**Distance to the site's neighbours, change in volume per atom, maximum gap near the Fermi level and maximum atomic spin moment of point defects in crystals that contain silicon**

We consider 7 point defects in crystals that contain silicon. Their distance to the site's neighbours, change in volume per atom, maximum gap near the Fermi level and maximum atomic spin moment were calculated with the unnamed code at the PBEsol level and are listed below.

| crystal | crystal structure | defect | mean distance to neighbours (Å) | change in volume (%) | max. gap near the Fermi level (eV) | max. spin moment of an atom (μB) |
|---|---|---|---|---|---|---|
| Ga4SiSnO10 | Amm2 | 3.33% N | 1.926 | 1.0 | 1.38 | 0.547 |
| Si3GeO8 | C2 | Ga-doped, cell of 48 atoms | 1.815 | 1.2 | 4.49 | 0.131 |
| SiO2 | P3_221 | 8.33% Au | 1.926 | 2.9 | 2.52 | 0.203 |
| ScInSi2O7 | C2 | Sb-doped, cell of 33 atoms | 2.016 | 3.5 | 1.99 | 0.203 |
| Mg2SiO4 | P-3m1 | Bi-doped, cell of 42 atoms | 2.103 | 3.7 | 2.93 | 0.264 |
| HfSiO4 | I4_1/amd | Ba-doped, cell of 48 atoms | 2.465 | 4.1 | 4.81 | 0.161 |
| SiGeO4 | P2_1 | P-doped, cell of 24 atoms | 2.246 | 6.4 | 1.50 | 0.357 |

In general, a larger change in volume per atom goes together with a larger distance to the site's neighbours. Not every pair follows this pattern. For Ga-doped Si3GeO8 the change in volume per atom is 1.2 % and for Ga4SiSnO10 with 3.33% N it is 1.0 %, so Ga-doped Si3GeO8 has the larger change in volume per atom, yet the distance to the site's neighbours of Ga-doped Si3GeO8, 1.815 Å, is smaller than the 1.926 Å of Ga4SiSnO10 with 3.33% N. P-doped SiGeO4 shows the largest change in volume per atom in the table (6.4 %), while the smallest belongs to Ga4SiSnO10 with 3.33% N (1.0 %).